Listed below are 10 point defects in crystals that contain tantalum, each with its distance to the site's neighbours, change in volume per atom and density of states near the Fermi level as calculated with PBE in Quantum ESPRESSO.

```
crystal,crystal structure,defect,mean distance to neighbours (Å),change in volume (%),DOS within 0.4 eV of the Fermi level (states/eV per atom)
TaMo,Cmmm,12.5% Mn,2.7624,-1.61,0.716
Ta,bcc,3.12% Mo,2.8183,-0.34,1.253
Ta2W2Mo,I4mm,"25% Nb, +3% biaxial strain in the (001) plane",3.0185,-0.06,0.596
ZrTa2Nb3N6,Amm2,8.33% O,2.2740,0.38,0.255
HfTaNb2C4,Cmmm,25% O,2.3596,0.50,0.304
Ta2Si3C5,P3m1,5% B,2.0963,0.70,0.203
TaWN2,Pmm2,"25% Hf, +1% biaxial strain in the (010) plane",2.2586,1.08,0.270
TaMo5,Cmmm,5% Pb,2.8696,1.96,0.611
Ti3TaSi8,Amm2,12.5% Sb,2.7669,6.94,0.490
Ta2Nb2CN3,P3m1,25% Bi,2.7736,7.19,0.424
```

Between Ta2Si3C5 with 5% B and Ta2W2Mo with 25% Nb lies the full spread in distance to the site's neighbours, from 2.0963 Å to 3.0185 Å. As a rule, the density of states near the Fermi level tends to be higher where the distance to the site's neighbours is larger. An exception appears with Ta2W2Mo with 25% Nb and TaMo with 12.5% Mn. Although Ta2W2Mo with 25% Nb has the larger distance to the site's neighbours (3.0185 Å against 2.7624 Å), its density of states near the Fermi level of 0.596 states/eV per atom is lower than the 0.716 states/eV per atom of TaMo with 12.5% Mn. Averaged over the 3 crystals that contain molybdenum, the distance to the site's neighbours comes to 2.8835 Å, while the others average 2.4782 Å.